Crystals that contain carbon: longitudinal speed of sound and transverse speed of sound

Below are 12 crystals that contain carbon. For each, longitudinal speed of sound and transverse speed of sound were calculated with PET-OMAD-S, using UPET.

| crystal | longitudinal speed of sound (km/s) | transverse speed of sound (km/s) |
|---|---|---|
| Si5CN8 (F-43m) | 11.7 | 6.7 |
| Si4GeSnC4 (Cm) | 8.2 | 4.9 |
| NbVC2 (Fd-3m) | 8.4 | 4.7 |
| Si9GeSnC (Cm) | 6.8 | 3.8 |
| TaNbCN (P3m1) | 6.8 | 3.8 |
| HfTiCN (P3m1) | 6.5 | 3.7 |
| Mo6BC3 (Amm2) | 7.0 | 3.5 |
| VGaC2 (P6_3mc) | 6.8 | 3.3 |
| TiTaSiC3 (C222_1) | 6.6 | 3.2 |
| Si2SnC (Cm) | 5.8 | 3.1 |
| Ta2VMoC2 (P3m1) | 5.6 | 2.9 |
| Zr2Nb4C3 (C2/m) | 5.6 | 2.8 |

Si5CN8 has the highest transverse speed of sound in the table, 6.7 km/s. The lowest transverse speed of sound belongs to Zr2Nb4C3, with 2.8 km/s. Where the longitudinal speed of sound is higher, the transverse speed of sound is mostly higher too. Mo6BC3 and Si9GeSnC break the trend. The longitudinal speed of sound is higher for Mo6BC3 (7.0 km/s) than for Si9GeSnC (6.8 km/s). The transverse speed of sound is lower for Mo6BC3 (3.5 km/s) than for Si9GeSnC (3.8 km/s). Split the table by whether the crystals contain nitrogen. The 3 that do have a mean transverse speed of sound of 4.7 km/s. The others have a mean of 3.6 km/s.